Below you'll find mean nearest-neighbour distances for 10 crystals of space group P4/mmm. These are calculated values (LDA, run in VASP). Mean atomic mass is just worked out from the formula, so it isn't a computed result like the other columns.

| crystal | mean atomic mass (u) | mean nearest-neighbour distance (Å) |
|---|---|---|
| SnPbTeSe | 133.1 | 3.0742 |
| Ag3Pd2 | 107.3 | 2.7076 |
| CoNi3Sn8 | 98.7 | 2.6389 |
| InCuPd2 | 97.8 | 2.7078 |
| Ba2HfPbO6 | 75.6 | 2.2377 |
| NbCo6Mo | 67.8 | 2.4762 |
| KLiPb2Cl6 | 67.3 | 2.9773 |
| Ba2LuNbO6 | 63.9 | 2.1772 |
| SrCuO2 | 45.8 | 2.0844 |
| Na2TaNbO6 | 41.6 | 2.1183 |

Crystals with a higher mean atomic mass mostly have a larger mean nearest-neighbour distance as well, though not in every case. CoNi3Sn8 doesn't fit that tendency. Its mean atomic mass is higher than that of KLiPb2Cl6 (98.7 u against 67.3 u), yet its mean nearest-neighbour distance is smaller (2.6389 Å against 2.9773 Å). NbCo6Mo and KLiPb2Cl6 have nearly the same mean atomic mass (67.8 u and 67.3 u), but clearly different values of mean nearest-neighbour distance: 2.4762 Å and 2.9773 Å.